## Table of maximum atomic spin moment and gap between filled and empty levels for point defects in crystals that contain zirconium

Unnamed-code calculations with r2SCAN+D3(BJ)-ATM gave the maximum atomic spin moment and gap between filled and empty levels of the 8 point defects in crystals that contain zirconium in the table. Relaxation of the structures had been done earlier, with r2SCAN.

```
crystal     crystal structure                                      defect  max. spin moment of an atom (μB)  gap between filled and empty levels (eV)
ZrO2                 I4_1/amd                  La-doped, cell of 54 atoms                               0.1                                      0.00
BaSrZrTiO6              F-43m         Zr-on-Ba antisite, cell of 40 atoms                               0.9                                      0.00
Sr2ZrTiO6                I4/m         Zr-on-Sr antisite, cell of 40 atoms                               0.5                                      0.05
Y2Zr2O7                 Fd-3m                Zr vacancy, cell of 43 atoms                               0.7                                      0.14
ZrHfTi2O8                Cmm2                  Bi-doped, cell of 48 atoms                               0.1                                      0.21
Zr2HfTiO8               I-42m                   P-doped, cell of 24 atoms                               0.4                                      0.33
ZrHf3O8                  Pmm2  Hf vacancy (site 1 of 2), cell of 23 atoms                               0.8                                      0.76
ZrHf2TiO8                 I-4                Ti vacancy, cell of 47 atoms                               0.8                                      0.84
```

Mean gap between filled and empty levels: 0.54 eV for the 4 crystals that contain hafnium, 0.05 eV for the remaining ones. No consistent trend links maximum atomic spin moment and gap between filled and empty levels in these data.